# Maximum zone-centre phonon frequency without LO shift, refractive index and static permittivity for a set of crystals that contain carbon

I ran PBE calculations in ABINIT for 6 crystals that contain carbon, and the table below gives the maximum zone-centre phonon frequency without LO shift, refractive index and static permittivity that came out of them. The mean atomic mass in the table is not a result of the calculations but follows directly from the formula.

| crystal | max. phonon at Γ, no LO shift (cm⁻¹) | long-wavelength refractive index | static relative permittivity | mean atomic mass (u) |
|---|---|---|---|---|
| SiC (zinc blende) | 776.9 | 2.64 | 10.29 | 20 |
| SrC2 (C2/c) | 1873.1 | 1.88 | 9.32 | 37 |
| CaCN2 (R-3m) | 2020.6 | 1.83 | 8.54 | 20 |
| SnC7 (P-43m) | 1161.5 | 2.73 | 8.52 | 25 |
| BaCSNCl (P2_1/m) | 2056.3 | 1.82 | 8.09 | 46 |
| MgCO3 (R-3c) | 1407.3 | 1.66 | 7.12 | 17 |

The refractive index and the static permittivity broadly go together here, so that a higher refractive index usually comes with a higher static permittivity. Not every pair fits, though. SnC7 has a refractive index of 2.73 and SrC2 one of 1.88, so SnC7 is the one with the higher refractive index, and still its static permittivity of 8.52 is lower than the 9.32 of SrC2. The highest refractive index belongs to SnC7 and the lowest refractive index belongs to MgCO3, with values of 2.73 and 1.66.